Here we collect 13 crystals of three elements and their volume per atom, transverse speed of sound, Poisson's ratio and shear modulus. Every value was calculated with PET-OMat-S, using UPET 0.3.1.

```
crystal                volume per atom (Å³)  transverse speed of sound (km/s)  Poisson's ratio  shear modulus (GPa)
Ta2VMo3 (P4/mmm)                      16.10                             2.064             0.39                51.32
Al4InN5 (Immm)                         9.40                             5.381             0.22               149.72
Fe2Ni3Pd3 (Pm)                        12.87                             2.374             0.35                55.20
CuAg2Ir3 (P3m1)                       15.10                             2.112             0.33                70.01
AuPO2 (R-3m)                          13.37                             1.896             0.38                29.01
IrMoO4 (P2_1/c)                       11.43                             3.165             0.33                85.42
TmNiP (half-Heusler)                  17.04                             2.626             0.30                57.93
CuAg2Rh (Cmmm)                        15.38                             2.017             0.35                41.98
Cu5AgSn2 (Pmm2)                       15.35                             1.809             0.36                29.33
Ta2NbB2 (P4/mbm)                      12.77                             3.571             0.24               157.90
Cd4TeS3 (Pmm2)                        28.44                             1.814             0.35                16.17
PdRuGe (half-Heusler)                 16.26                             2.372             0.36                53.64
Zn4HgS5 (R3m)                         21.43                             2.453             0.30                29.02
```

- The highest Poisson's ratio in the table belongs to Ta2VMo3 (0.39), the lowest Poisson's ratio to Al4InN5 (0.22).
- There is a rough trend that the Poisson's ratio is lower where the transverse speed of sound is higher.
- Ta2VMo3 and Cd4TeS3 go the other way. Although the transverse speed of sound of Ta2VMo3 (2.064 km/s) is higher than that of Cd4TeS3 (1.814 km/s), the Poisson's ratio of Ta2VMo3 (0.39) is higher than that of Cd4TeS3 (0.35).